Listed are 7 crystals of space group P6/mmm together with their volume per atom and density. The numbers come from calculations with r2SCAN, run in the unnamed code. The mean atomic mass column is derived from the formula and is not a computed property.

| crystal | volume per atom (Å³) | mean atomic mass (u) | density (g/cm³) |
|---|---|---|---|
| Os2C | 13.31 | 130.8 | 16.325 |
| Tl | 30.40 | 204.4 | 11.163 |
| Cd | 24.25 | 112.4 | 7.699 |
| V2I | 17.45 | 76.3 | 7.257 |
| Y | 33.09 | 88.9 | 4.462 |
| Cs | 125.12 | 132.9 | 1.764 |
| Ca | 43.60 | 40.1 | 1.526 |

At 125.12 Å³, Cs tops the table in volume per atom, while Os2C sits at the bottom with 13.31 Å³. Looking down the table, you will see that a lower density mostly comes with a larger volume per atom, although not in every case. There are exceptions, Tl among them. Its volume per atom (30.40 Å³) is larger than that of V2I (17.45 Å³), while its density (11.163 g/cm³) is higher than that of V2I (7.257 g/cm³). Tl is the denser of the two even though its volume per atom is larger than that of V2I. The reason is that its atoms are heavier on average, 204.4 u against 76.3 u, and density is mean atomic mass divided by volume per atom.